**Crystals that contain antimony, calculated band gaps**

The table below lists band gaps for 6 crystals that contain antimony, calculated with LAK in VASP. Before the calculations, each structure was relaxed with PBEsol. The mean atomic mass column is derived from the formula and was not calculated. Whether each of these crystals can actually be made is not settled by calculations of this kind. Some of them exist only on paper.

\begin{tabular}{lrrr}
\hline
crystal & structure & mean atomic mass (u) & band gap (eV) \\
\hline
MgReBiSb & I4/mmm & 135.31 & 0.00 \\
Al2SbAs & F-43m & 62.66 & 1.20 \\
BaPtSb & P-6m2 & 151.39 & 0.00 \\
Al2In4Sb3P3 & P3m1 & 80.95 & 0.22 \\
Pb4Sb2O & I4/mmm & 155.47 & 0.00 \\
AlIn2SbP2 & P3m1 & 73.39 & 0.34 \\
\hline
\end{tabular}

The table shows a tendency for mean atomic mass to be lower where band gap is larger. The 3 crystals that contain aluminium have a mean band gap of 0.59 eV. The others average 0.00 eV.